### Crystals that contain yttrium compared by volume per atom and density

The table collects calculated volume per atom and density for 10 crystals that contain yttrium. The method was PBE, and the unnamed program. The mean atomic mass follows from the formula of each crystal and is not among the calculated results.

| crystal | structure | volume per atom (Å³) | density (g/cm³) | mean atomic mass (u) |
|---|---|---|---|---|
| Y2Be2N | P-3m1 | 17.1 | 4.1 | 41.97 |
| YAl2N3 | P4/mmm | 12.3 | 4.2 | 30.82 |
| YGa3As2 | P-4m2 | 23.2 | 5.3 | 74.65 |
| YSi | Cmcm | 21.7 | 4.5 | 58.50 |
| YN | zinc blende | 18.4 | 4.6 | 51.46 |
| Y3Zr2F | P6/mmm | 41.5 | 3.1 | 78.03 |
| YAl3N4 | Cm | 12.4 | 3.8 | 28.23 |
| YPt4 | P-3m1 | 17.3 | 16.7 | 173.85 |
| YW3 | Cu3Au type | 18.7 | 14.2 | 160.11 |
| Y2ZnB4 | P4/mmm | 13.6 | 5.0 | 40.92 |

- The volume per atom ranges from 12.3 Å³ for YAl2N3 to 41.5 Å³ for Y3Zr2F.
- Crystals with a higher mean atomic mass mostly have a larger volume per atom as well.
- The tendency has exceptions. One is YPt4, which has a higher mean atomic mass than YGa3As2 (173.85 u against 74.65 u) but a volume per atom of 17.3 Å³, smaller than the 23.2 Å³ of YGa3As2.
- The 4 crystals that contain nitrogen have a mean volume per atom of 15.1 Å³, the others one of 22.7 Å³.